Crystals of space group Cc: Young's modulus, longitudinal speed of sound and density

The values of Young's modulus, longitudinal speed of sound and density in the table come from PET-MAD-S 1.6 calculations in UPET 0.3.1 on 14 crystals of space group Cc.

```json
[
  {"crystal": "AlGaS3", "Young's modulus (GPa)": 61.9, "longitudinal speed of sound (km/s)": 4.92, "density (g/cm³)": 2.9},
  {"crystal": "Si3Ge3N8", "Young's modulus (GPa)": 293.7, "longitudinal speed of sound (km/s)": 9.12, "density (g/cm³)": 4.3},
  {"crystal": "SrLa2P2Cl2", "Young's modulus (GPa)": 54.4, "longitudinal speed of sound (km/s)": 3.96, "density (g/cm³)": 4.4},
  {"crystal": "Ga2TeSeS", "Young's modulus (GPa)": 50.0, "longitudinal speed of sound (km/s)": 3.53, "density (g/cm³)": 4.6},
  {"crystal": "ZrTi3Si4", "Young's modulus (GPa)": 225.8, "longitudinal speed of sound (km/s)": 7.48, "density (g/cm³)": 4.6},
  {"crystal": "HfSi3Ge2N8", "Young's modulus (GPa)": 242.2, "longitudinal speed of sound (km/s)": 7.82, "density (g/cm³)": 5.1},
  {"crystal": "AlAuS3", "Young's modulus (GPa)": 67.6, "longitudinal speed of sound (km/s)": 3.86, "density (g/cm³)": 5.2},
  {"crystal": "GaCuTeS", "Young's modulus (GPa)": 76.6, "longitudinal speed of sound (km/s)": 4.38, "density (g/cm³)": 5.4},
  {"crystal": "InAuS3", "Young's modulus (GPa)": 39.5, "longitudinal speed of sound (km/s)": 2.86, "density (g/cm³)": 5.6},
  {"crystal": "AlGa2Cd3Bi3Te3", "Young's modulus (GPa)": 49.0, "longitudinal speed of sound (km/s)": 3.23, "density (g/cm³)": 6.2},
  {"crystal": "Cu2HgSiTe3Se", "Young's modulus (GPa)": 41.6, "longitudinal speed of sound (km/s)": 3.31, "density (g/cm³)": 6.3},
  {"crystal": "TiWO5", "Young's modulus (GPa)": 157.7, "longitudinal speed of sound (km/s)": 5.46, "density (g/cm³)": 6.5},
  {"crystal": "ZnHg2Te3", "Young's modulus (GPa)": 42.8, "longitudinal speed of sound (km/s)": 2.98, "density (g/cm³)": 7.1},
  {"crystal": "PdPtSi2", "Young's modulus (GPa)": 186.6, "longitudinal speed of sound (km/s)": 5.08, "density (g/cm³)": 10.0}
]
```

Crystals with a higher longitudinal speed of sound mostly have a higher Young's modulus as well. An exception is AlGaS3, whose longitudinal speed of sound of 4.92 km/s is higher than that of AlAuS3 (3.86 km/s), while its Young's modulus, 61.9 GPa, is lower than that of AlAuS3, 67.6 GPa. The Young's modulus ranges from 39.5 GPa for InAuS3 to 293.7 GPa for Si3Ge3N8. The calculations do not tell whether each of these crystals can actually be made. Some of them exist only on paper.